Results for crystals that contain phosphorus: effective electron mass and minimum direct gap

The effective electron mass and minimum direct gap of 7 crystals that contain phosphorus are listed below. They were computed with VASP 6.6.1, using r2SCAN+rVV10. These calculations start from structures relaxed with rev-vdW-DF2. Unlike the other columns, the mean atomic mass comes from the formula alone.

<table>
<tr><th>crystal</th><th>mean atomic mass (u)</th><th>electron mass (mₑ)</th><th>minimum direct gap (eV)</th></tr>
<tr><td>B2PN (P-6m2)</td><td>17</td><td>0.266</td><td>0.66</td></tr>
<tr><td>AlB3P2N2 (P3m1)</td><td>19</td><td>0.343</td><td>0.85</td></tr>
<tr><td>Al2PN (P-6m2)</td><td>25</td><td>0.181</td><td>1.28</td></tr>
<tr><td>AlAsPN (P3m1)</td><td>37</td><td>0.461</td><td>1.02</td></tr>
<tr><td>InPb2PO6 (Pmm2)</td><td>66</td><td>0.325</td><td>1.72</td></tr>
<tr><td>PtSnP2Se6 (C2)</td><td>85</td><td>0.543</td><td>0.86</td></tr>
<tr><td>YbGePI (R3m)</td><td>101</td><td>0.446</td><td>1.42</td></tr>
</table>

At the top of the range in minimum direct gap stands InPb2PO6, with 1.72 eV. At the bottom stands B2PN, with 0.66 eV. The table shows a link between the two properties. A higher mean atomic mass mostly comes with a larger minimum direct gap. PtSnP2Se6 and Al2PN go against this tendency. The mean atomic mass of PtSnP2Se6 is higher, 85 u against 25 u. Yet its minimum direct gap is smaller, 0.86 eV against 1.28 eV. Among the crystals, 4 contain nitrogen. Their mean minimum direct gap is 0.95 eV, against 1.33 eV for the rest.